### Films with (010) faces: calculated mean nearest-neighbour distance and maximum atomic spin moment

Using PBEsol in VASP, we calculated the mean nearest-neighbour distance and maximum atomic spin moment of 7 films with (010) faces, which the table below summarizes.

| crystal | crystal structure | film | mean nearest-neighbour distance (Å) | max. spin moment of an atom (μB) |
|---|---|---|---|---|
| FeCoB(010) | Ima2 | 10.0 Å | 2.04 | 2.59 |
| Co3B2C(010) | – | 11 Å, C at the surface | 1.92 | 0.14 |
| Fe3Ni(010) | Cmmm | 5.8 Å | 2.40 | 2.75 |
| Na2CuF4(010) | P2_1/c | 9.2 Å | 2.00 | 0.69 |
| MnSbS2Br(010) | C2/m | 5.7 Å | 2.44 | 4.33 |
| Fe2Co2NiPt(010) | Amm2 | 3.6 Å | 2.41 | 2.90 |
| Fe5Co(010) | Cmmm | 17.9 Å | 2.41 | 2.59 |

The mean nearest-neighbour distance spans from 1.92 Å for Co3B2C(010) to 2.44 Å for MnSbS2Br(010). A larger mean nearest-neighbour distance is, in most cases, accompanied by a larger maximum atomic spin moment. Compared with Fe3Ni(010), Fe5Co(010) has a larger mean nearest-neighbour distance (2.41 Å against 2.40 Å) but a smaller maximum atomic spin moment (2.59 μB against 2.75 μB), contrary to the trend.